Table of lattice parameter a, shear modulus and minimum direct gap for crystals of space group P6_3mc

Each row of the table is one of 17 crystals of space group P6_3mc. The columns hold lattice parameter a, shear modulus and minimum direct gap. These were obtained from calculations with PBE+D3(BJ) in VASP.

| crystal | a (Å) | shear modulus (GPa) | minimum direct gap (eV) |
|---|---|---|---|
| MoTeSe | 3.39 | 41.40 | 1.30 |
| SnSe2 | 3.84 | 20.37 | 0.52 |
| Ga2TeSe | 3.93 | 17.02 | 0.34 |
| HfS2 | 3.60 | 24.39 | 1.88 |
| In2SeS | 3.95 | 14.82 | 0.57 |
| HfSe2 | 3.72 | 21.98 | 1.39 |
| SnO2 | 3.23 | 44.41 | 1.64 |
| MoSeS | 3.21 | 44.30 | 1.59 |
| ZrS2 | 3.64 | 23.15 | 1.45 |
| NaCdP | 4.33 | 17.19 | 0.24 |
| PtS2 | 3.55 | 32.91 | 0.96 |
| Al2SeS | 3.64 | 19.53 | 2.35 |
| HfO2 | 3.24 | 53.67 | 4.79 |
| GaInS2 | 3.72 | 18.71 | 1.00 |
| MoTeS | 3.32 | 45.31 | 1.30 |
| SnS2 | 3.67 | 23.51 | 1.43 |
| YTeCl | 4.23 | 11.55 | 2.02 |

Crystals with a larger lattice parameter a mostly have a lower shear modulus. HfSe2 and Al2SeS are an example of an exception. Although the lattice parameter a of HfSe2 is larger, at 3.72 Å against 3.64 Å, its shear modulus is higher, at 21.98 GPa against 19.53 GPa. The highest shear modulus in the table is that of HfO2, 53.67 GPa. The lowest is that of YTeCl, 11.55 GPa. Consider the 3 crystals that contain molybdenum. Their shear modulus averages 43.67 GPa. The remaining crystals average 24.52 GPa. Going down the group in the series HfO2 53.67 GPa, HfS2 24.39 GPa, HfSe2 21.98 GPa, the shear modulus decreases at every step.